**Computed outward shift of the neighbours, maximum shift of a host atom and maximum gap near the Fermi level for point defects in crystals that contain arsenic**

For 17 point defects in crystals that contain arsenic, the table gives the outward shift of the neighbours, maximum shift of a host atom and maximum gap near the Fermi level obtained from r2SCAN calculations in VASP 6.6.1.

```
crystal,crystal structure,defect,mean outward shift of neighbours (Å),max. shift of a host atom (Å),max. gap near the Fermi level (eV)
Al4InAs2P3,R3m,"P vacancy (next to 3 Al and 1 In), cell of 29 atoms",-0.2,0.73,0.356
Ga5As4P,Cm,"As vacancy (site 1 of 4), cell of 29 atoms",-0.2,0.72,0.495
In2SbAs,P-4m2,"Sb vacancy, cell of 31 atoms",-0.5,0.67,0.269
Ga5As3P2,Imm2,"P vacancy, cell of 29 atoms",-0.2,0.58,0.402
AlInAsP,P3m1,"As vacancy (site 3 of 3), cell of 35 atoms",-0.2,0.44,0.332
AlGaIn3As5,R3m,"As vacancy (next to 1 Al and 3 In), cell of 29 atoms",-0.3,0.44,0.274
Al5AsP4,Imm2,"P vacancy (site 1 of 2), cell of 29 atoms",-0.2,0.40,0.793
Al2AsP,Pm,"P vacancy (site 1 of 3), cell of 23 atoms",-0.1,0.36,0.675
Tl3AsSe3,R3m,"Tl vacancy, cell of 27 atoms",0.0,0.26,1.153
In4AsP3,I-42m,"P vacancy (site 2 of 2), cell of 31 atoms",-0.2,0.21,0.616
GaAs,zinc blende,"As vacancy, cell of 31 atoms",-0.2,0.20,0.747
AlGa5As6,P3m1,"As-on-Ga antisite (site 5 of 5), cell of 36 atoms",0.1,0.20,0.489
AlIn5As2P4,P3m1,"Al-on-In antisite (site 4 of 5), cell of 36 atoms",-0.1,0.16,1.117
AlAs,wurtzite,"As-on-Al antisite, cell of 36 atoms",0.1,0.14,0.926
AlGaAsP,Pmm2,"As-on-Al antisite (site 3 of 3), cell of 24 atoms",0.1,0.14,0.357
Ga2In2AsP3,R3m,"P-on-As antisite, cell of 32 atoms",-0.1,0.07,0.733
AlGa4As5,R3m,"Ga-on-Al antisite, cell of 40 atoms",0.0,0.00,1.081
```

In general, a larger maximum shift of a host atom goes with a smaller outward shift of the neighbours in this table. With a maximum shift of a host atom of 0.20 Å, the As-on-Ga antisite in AlGa5As6 exceeds the P-on-As antisite in Ga2In2AsP3 (0.07 Å) in this respect, yet the outward shift of the neighbours of the As-on-Ga antisite in AlGa5As6, 0.1 Å, is larger than that of the P-on-As antisite in Ga2In2AsP3, -0.1 Å. At 0.73 Å, the maximum shift of a host atom of the P vacancy in Al4InAs2P3 is the largest in the set. That of the Ga-on-Al antisite in AlGa4As5, 0.00 Å, is the smallest.